Computed maximum shift of a host atom, outward shift of the neighbours, defect formation energy and density of states near the Fermi level of selected point defects in crystals that contain titanium

This table gives calculated values of the maximum shift of a host atom, outward shift of the neighbours, defect formation energy and density of states near the Fermi level for 11 point defects in crystals that contain titanium. All calculations were carried out with PBEsol in VASP 6.6.1.

```
crystal     crystal structure                                                     defect  max. shift of a host atom (Å)  mean outward shift of neighbours (Å)  defect formation energy (eV)  DOS within 0.4 eV of the Fermi level (states/eV per atom)
Ti2AlCu                P4/mmm                        Cu-on-Al antisite, cell of 32 atoms                           0.03                                   0.0                         0.791                                                       1.05
Ti3TaSi4                 Pmmm          Ti-on-Si antisite (site 1 of 2), cell of 32 atoms                           0.13                                   0.0                         0.614                                                       0.65
Ti2TaNbSi4               Pmmm       Ti vacancy (next to 8 Si and 4 Ta), cell of 31 atoms                           0.14                                  -0.1                         2.282                                                       0.51
TiTaAl4                  Imma                 Al vacancy (site 1 of 4), cell of 23 atoms                           0.14                                   0.0                         2.203                                                       0.51
TiSi2                    Fddd                        Ti-on-Si antisite, cell of 36 atoms                           0.14                                   0.0                         3.148                                                       0.43
HfTi2Nb2N5               C2/m  N vacancy (next to 2 Hf, 1 Nb and 3 Ti), cell of 29 atoms                           0.12                                   0.1                         2.998                                                       0.42
TiN                 NiAs type                               Ti vacancy, cell of 35 atoms                           0.08                                   0.1                         1.073                                                       0.35
Ba2TiNbO6              P4/mmm                 O vacancy (next to 2 Ti), cell of 29 atoms                           0.15                                   0.1                         6.079                                                       0.33
Sr2TiNbO6              P4/mmm        O vacancy (next to 1 Nb and 1 Ti), cell of 29 atoms                           0.14                                   0.0                         6.352                                                       0.31
HfTiCN                  I-4m2        C vacancy (next to 2 Hf and 4 Ti), cell of 31 atoms                           0.13                                   0.1                         0.925                                                       0.30
HfTiSi4                  Amm2                        Ti-on-Hf antisite, cell of 30 atoms                           0.06                                   0.0                         0.088                                                       0.28
```

If the crystals are compared in pairs, the one with the larger maximum shift of a host atom usually also has the higher defect formation energy. Compare the Ti-on-Si antisite in Ti3TaSi4 with the Ti vacancy in TiN: the Ti-on-Si antisite in Ti3TaSi4 has the larger maximum shift of a host atom (0.13 Å against 0.08 Å) but the lower defect formation energy (0.614 eV against 1.073 eV). Of the crystals in the table, 4 contain niobium. Their mean defect formation energy is 4.428 eV, whereas that of the rest is 1.263 eV.

The defect energies are for neutral defects, with atoms exchanged with the pure elements.